# Calculated band gap and electron affinity of films with (10-11) faces

The table lists the band gap and electron affinity of 11 films with (10-11) faces. All values were calculated with PBE in Quantum ESPRESSO.

```
crystal	crystal structure	film	band gap (eV)	electron affinity (eV)
In2S3(10-11)	R-3c	11.0 Å	1.079	5.3
In2O3(10-11)	R-3c	4.6 Å	1.059	4.8
Ga2O3(10-11)	R-3c	4.2 Å	2.233	4.8
Sb(10-11)	R-3m	3.6 Å	0.252	4.6
AlGaO3(10-11)	R-3	16.3 Å	2.535	4.5
Na2Nb2SeO5(10-11)	–	9 Å, Se at the surface	2.464	3.8
LiNbO3(10-11)	R-3	13.0 Å	3.698	3.7
Na2Nb2SO5(10-11)	–	9 Å, S at the surface	2.820	3.6
Li2SnN2(10-11)	P-3m1	5.1 Å	1.128	2.7
Li3Bi(10-11)	P6_3/mmc	11.2 Å	0.590	2.7
Li2HfN2(10-11)	P-3m1	5.0 Å	1.465	1.2
```

In this table, the band gap and the electron affinity do not seem to be related. Of all the crystals, LiNbO3(10-11) has the largest band gap (3.698 eV). Sb(10-11) has the smallest band gap (0.252 eV). The 3 crystals that contain niobium have a mean band gap of 2.994 eV. For the rest, the mean is 1.293 eV.